Calculations with GFN1-xTB in tblite provided the estimated Vickers hardness and density of 9 crystals of space group R3m, which are presented in the following table. These calculations do not indicate whether each crystal can be produced. Some of the crystals considered exist only on paper.

```
crystal     estimated Vickers hardness (GPa)  density (g/cm³)
In5As3P2                                 2.6            5.216
In5P4N                                   3.6            4.766
Al3GaSbAs3                               3.7            4.453
Ge4Sn                                    4.1            5.258
Ge3C                                     4.4            5.129
Al8As4P3N                                4.5            3.188
Si6SnC                                   4.7            3.142
Al2GaIn2P5                               4.8            3.596
Al5As2P3                                 5.1            2.918
```

Of all entries, Al5As2P3 has the highest estimated Vickers hardness and In5As3P2 the lowest estimated Vickers hardness, at 5.1 GPa and 2.6 GPa respectively. For most pairs of crystals in the table, the one with the higher density has the lower estimated Vickers hardness. One departure from the trend concerns Ge4Sn and In5P4N. With 5.258 g/cm³ against 4.766 g/cm³, Ge4Sn has the higher density, but its estimated Vickers hardness (4.1 GPa) is higher than that of In5P4N (3.6 GPa). A comparison of In5As3P2 and Ge3C shows that a nearly equal density (5.216 g/cm³, 5.129 g/cm³) can go with a clearly different estimated Vickers hardness (2.6 GPa, 4.4 GPa).